Table of outward shift of the neighbours, maximum shift of a host atom and defect formation energy for point defects in crystals that contain titanium

The table lists the outward shift of the neighbours, maximum shift of a host atom and defect formation energy of 18 point defects in crystals that contain titanium, which we calculate with MACE-MPA-0 in MACE 0.3.16.

```
crystal,crystal structure,defect,mean outward shift of neighbours (Å),max. shift of a host atom (Å),defect formation energy (eV)
TiTa2NbAl12,Pmmm,"Al-on-Ta antisite, cell of 32 atoms",0.014,0.05,2.1
TiN,I4/mmm,"N vacancy, −4.5% biaxial strain in the (001) plane, cell of 31 atoms",0.018,0.09,2.3
BaSrTi2O6,Amm2,"O vacancy (site 2 of 4), cell of 29 atoms",0.132,0.15,5.1
HfTi3O8,C2/m,"Hf-on-Ti antisite (site 1 of 2), cell of 36 atoms",0.081,0.16,-1.5
ZrTiN2,R-3m,"Ti-on-Zr antisite, cell of 28 atoms",-0.060,0.06,0.0
HfTiC2,P4/mmm,"Ti-on-Hf antisite, cell of 32 atoms",-0.041,0.04,0.3
Ba2SrTi3O9,P4mm,"O vacancy (site 6 of 6), cell of 29 atoms",0.356,0.36,4.9
TiSn3S8,R-3m,"S vacancy (next to 2 Sn and 1 Ti), cell of 23 atoms",0.150,0.41,1.1
HfTiO4,C2/m,"O vacancy (site 1 of 4), cell of 35 atoms",0.165,0.19,5.4
BaTiO3,Amm2,"Ti vacancy, +2.4% biaxial strain in the (001) plane, cell of 29 atoms",0.210,0.35,13.5
TiPtGe,half-Heusler,"Ti-on-Pt antisite, cell of 48 atoms",0.009,0.05,3.5
TiAlWC,R3m,"Ti vacancy, cell of 27 atoms",0.019,0.06,3.7
Ti8C5,R-3m,"Ti vacancy (3-fold site), cell of 25 atoms",0.069,0.07,3.9
Ti2CN,Pmm2,"C-on-N antisite, cell of 32 atoms",0.011,0.02,2.4
TiFeB2,Pmn2_1,"Fe-on-Ti antisite, cell of 32 atoms",-0.039,0.06,1.4
TiO2,rutile,"Ti vacancy, cell of 23 atoms",0.197,0.51,14.4
HfTiN,Pmn2_1,"Hf-on-Ti antisite, cell of 24 atoms",0.054,0.07,0.1
Ti3Ta3Al2C4,P3m1,"Al vacancy (next to 6 Al and 6 Ti), cell of 47 atoms",-0.003,0.06,2.3
```

The maximum shift of a host atom is largest for the Ti vacancy in TiO2, at 0.51 Å, and smallest for the C-on-N antisite in Ti2CN, at 0.02 Å. As a tendency, the table pairs a larger maximum shift of a host atom with a larger outward shift of the neighbours.

The Ti-on-Zr antisite in ZrTiN2 and the C-on-N antisite in Ti2CN go against this tendency. The maximum shift of a host atom of the Ti-on-Zr antisite in ZrTiN2 is larger (0.06 Å against 0.02 Å), yet its outward shift of the neighbours is smaller (-0.060 Å against 0.011 Å). The tendency fails for the Fe-on-Ti antisite in TiFeB2 and the Al-on-Ta antisite in TiTa2NbAl12 too. Here the Fe-on-Ti antisite in TiFeB2 reaches the larger maximum shift of a host atom (0.06 Å against 0.05 Å), and yet the outward shift of the neighbours of the Fe-on-Ti antisite in TiFeB2 is smaller than that of the Al-on-Ta antisite in TiTa2NbAl12, at -0.039 Å compared with 0.014 Å. Averaged over the 6 crystals that contain oxygen, the maximum shift of a host atom is 0.29 Å, against 0.09 Å for the remaining crystals.

All defects here are neutral. Their energies assume that atoms are exchanged with the pure elements.